Calculations with VASP at the PBEsol level have now been completed for 13 crystals of space group P2_1/c, and the table gives their density, minimum direct gap and mean nearest-neighbour distance.

| crystal | density (g/cm³) | minimum direct gap (eV) | mean nearest-neighbour distance (Å) |
|---|---|---|---|
| BaSnS2 | 4.75 | 1.705 | 2.6933 |
| SiTe2O6 | 5.15 | 3.660 | 1.8159 |
| ScNbO4 | 5.16 | 2.388 | 1.9848 |
| GeTe2O6 | 5.32 | 3.772 | 1.8972 |
| WMoO6 | 5.88 | 0.304 | 1.8966 |
| BaLa2ZrO6 | 5.96 | 2.385 | 2.2064 |
| SnO2 | 5.99 | 0.551 | 1.9905 |
| PbSe2O5 | 6.00 | 3.009 | 1.8138 |
| LiSb3O8 | 6.05 | 1.129 | 1.9842 |
| La2MgTiO6 | 6.15 | 3.237 | 2.0524 |
| Zn2SiSnO6 | 6.43 | 2.153 | 1.8702 |
| PbPTe3 | 6.81 | 0.621 | 2.5857 |
| LiLa2TaO6 | 7.34 | 3.955 | 2.0786 |

Across these crystals, density does not follow mean nearest-neighbour distance in any obvious way. Although GeTe2O6 and Zn2SiSnO6 have nearly the same mean nearest-neighbour distance (1.8972 Å and 1.8702 Å), their densities differ clearly, at 5.32 g/cm³ and 6.43 g/cm³.